## Comparison of formation energy, effective hole mass, minimum direct gap and mean nearest-neighbour distance across crystals that contain gallium

The following values of formation energy, effective hole mass, minimum direct gap and mean nearest-neighbour distance were computed for 9 crystals that contain gallium. All calculations were performed with SCAN in GPAW.

```
crystal              formation energy (eV/atom)  hole mass (mₑ)  minimum direct gap (eV)  mean nearest-neighbour distance (Å)
Al2GaInSb4 (Cm)                          -0.193           0.105                      0.5                                2.668
Al2Ga2SbAs3 (P-4m2)                      -0.370           0.160                      1.1                                2.491
AlGa5As4P2 (Pmm2)                        -0.433           0.170                      1.4                                2.418
AlGa2AsP2 (P3m1)                         -0.503           0.238                      1.9                                2.380
GaBP2 (P3m1)                             -0.168           0.321                      1.3                                2.085
LiGaS2 (R-3m)                            -1.044           0.579                      2.0                                2.505
GaBN2 (P3m1)                             -0.493           0.664                      3.6                                1.655
NaGaS2 (I-42d)                           -1.133           0.677                      3.2                                2.409
KGaS2 (I-42d)                            -1.194           0.800                      3.1                                2.501
```

If the crystals are compared pairwise, the one with the larger effective hole mass mostly also has the larger minimum direct gap. The trend does not hold for KGaS2 and GaBN2: although KGaS2 has the larger effective hole mass of the two (0.800 mₑ against 0.664 mₑ), its minimum direct gap of 3.1 eV is smaller than the 3.6 eV of GaBN2. The minimum direct gap ranges from 0.5 eV for Al2GaInSb4 to 3.6 eV for GaBN2. A mean minimum direct gap of 1.2 eV is obtained for the 4 crystals that contain aluminium, and one of 2.6 eV for the rest. It should be kept in mind that such calculations cannot establish whether every crystal listed can be made. Some are known only on paper.